### Exercise on crystals that contain sulfur: bulk modulus and longitudinal speed of sound

For this exercise we calculated the bulk modulus and longitudinal speed of sound of 13 crystals that contain sulfur with PET-OMat-S, using UPET, and collected the results in the table.

| crystal | structure | bulk modulus (GPa) | longitudinal speed of sound (km/s) |
|---|---|---|---|
| GaAuTeS | Pm | 15.82 | 2.05 |
| AgBiS | Pnma | 33.00 | 2.51 |
| Hg8Te3Se4S | P3m1 | 38.29 | 2.74 |
| SrAg2S2 | I4_1/amd | 38.42 | 3.44 |
| Cd5TeSeS3 | R3m | 46.02 | 3.66 |
| CsLuS2 | R-3m | 43.39 | 3.77 |
| ZnIn2S4 | Ama2 | 32.22 | 3.77 |
| Li2In2SeS3 | C2 | 35.03 | 3.98 |
| PdPt3S4 | Fmmm | 105.75 | 4.05 |
| CdSnS2 | Pmmm | 60.97 | 4.17 |
| MoSnS4 | Cmmm | 75.64 | 5.13 |
| Mg3Be3Cd2S8 | Cmm2 | 65.38 | 5.85 |
| Li2Cr3SO8 | R-3m | 120.42 | 7.45 |

No crystal in the table exceeds Li2Cr3SO8 in longitudinal speed of sound (7.45 km/s), and none falls below GaAuTeS (2.05 km/s). Compare the longitudinal speed of sound with the bulk modulus: where one is higher, the other is usually higher too. ZnIn2S4 and Hg8Te3Se4S go against this. The longitudinal speed of sound is higher for ZnIn2S4 (3.77 km/s) than for Hg8Te3Se4S (2.74 km/s), whereas the bulk modulus of ZnIn2S4, 32.22 GPa, is lower than that of Hg8Te3Se4S, 38.29 GPa. Li2In2SeS3 and Cd5TeSeS3 likewise do not follow the pattern, because Li2In2SeS3 combines the higher longitudinal speed of sound (3.98 km/s versus 3.66 km/s) with a bulk modulus that is lower (35.03 GPa versus 46.02 GPa). If we take only the 3 crystals that contain tellurium, we find a mean longitudinal speed of sound of 2.82 km/s, compared with 4.41 km/s for all others. Although Li2In2SeS3 and PdPt3S4 agree closely in longitudinal speed of sound (3.98 km/s and 4.05 km/s), the bulk modulus of Li2In2SeS3 is 35.03 GPa and that of PdPt3S4 is 105.75 GPa. Whether all of these crystals can be made is not something these calculations can show, and some of them exist only on paper.